The following table gives calculated work function and density of states near the Fermi level for 15 films with (100) faces. The calculations used LDA and were carried out in CP2K 2026.2. The structures used here were first relaxed with PBEsol. The tabulated values were then calculated on those fixed structures.

| crystal | crystal structure | film | work function (eV) | DOS within 0.2 eV of the Fermi level (states/eV per atom) |
|---|---|---|---|---|
| TiSiGe(100) | Fdd2 | 3.7 Å | 4.069 | 0.65 |
| ZrCo2Si2(100) | I4/mmm | 3.7 Å | 4.875 | 0.93 |
| V3B4(100) | Immm | 7.4 Å | 4.993 | 0.44 |
| Si3GeC2(100) | I-4m2 | 6.5 Å | 4.638 | 0.20 |
| ZrTiSi2(100) | P2_1/m | 10.3 Å | 3.924 | 0.58 |
| SiGe2C(100) | Pmn2_1 | 7.7 Å | 4.652 | 0.29 |
| LaCoSi(100) | P4/nmm | 10.0 Å | 3.193 | 0.56 |
| TiNiSi(100) | Pnma | 9.1 Å | 4.793 | 0.67 |
| Co2NiSi6(100) | Immm | 5.6 Å | 5.061 | 0.50 |
| InNi2Sb(100) | Pmn2_1 | 3.8 Å | 4.420 | 0.78 |
| TiCoSi(100) | Pnma | 6.1 Å | 4.781 | 0.91 |
| Ni4BiAs3(100) | Imm2 | 9.2 Å | 4.805 | 0.47 |
| MoGe2(100) | Pnma | 6.3 Å | 4.925 | 0.65 |
| CuAg2Sn(100) | Pmn2_1 | 6.9 Å | 4.844 | 0.32 |
| CaSi(100) | Cmcm | 4.5 Å | 2.908 | 1.21 |

The work function spans a range from 2.908 eV for CaSi(100) up to 5.061 eV for Co2NiSi6(100). There is no clear connection here between density of states near the Fermi level and work function.